# Formation energy and volume per atom of crystals of four elements

Using VASP 6.6.1, the formation energy and volume per atom were calculated at the PBEsol level for 20 crystals of four elements, and the values are summarised in the following table.

```
crystal	structure	formation energy (eV/atom)	volume per atom (Å³)
Zr2HfMoC4	Cm	-0.258	12.5
HfTi2Pb3O9	P4/mmm	-2.465	12.7
Al6CoCu4Ir	P2/m	-0.280	13.5
CoNi2Pt3Si3	P3m1	-0.383	13.9
TiTaAl4Ni2	Pmm2	-0.311	14.2
Li4In2CoAu	R3m	-0.250	15.4
TiTaVSi3	Imm2	-0.206	15.6
Li2CuAgS2	P-6m2	-0.601	15.6
Ba2CeSnO6	P4/mmm	-2.775	15.7
YZnPO	R-3m	-1.943	16.0
TiTlCuN2	P-4m2	-0.357	16.1
TaNbSbAs	Cm	-0.382	18.9
LiCu4Bi2P	P4/mmm	0.027	20.4
Pd2TeSeS2	P2_1	-0.283	20.6
Sc2PdPtBi2	R3m	-0.906	22.2
K2GaCuCl6	Fm-3m	-1.337	22.7
NaLiSb2Se4	Cm	-0.616	24.3
GaIn3As3P	Pmm2	-0.215	26.0
SbAsTe2Se	Imm2	0.027	26.6
RbTlPtI6	F-43m	-0.767	36.9
```

No clear relationship between the volume per atom and the formation energy is apparent in this table. Averaged over the 3 crystals that contain oxygen, the formation energy is -2.394 eV/atom. For the other crystals the mean is -0.418 eV/atom. YZnPO and TiTlCuN2 have almost the same volume per atom (16.0 Å³ and 16.1 Å³) but clearly different values of the formation energy (-1.943 eV/atom and -0.357 eV/atom).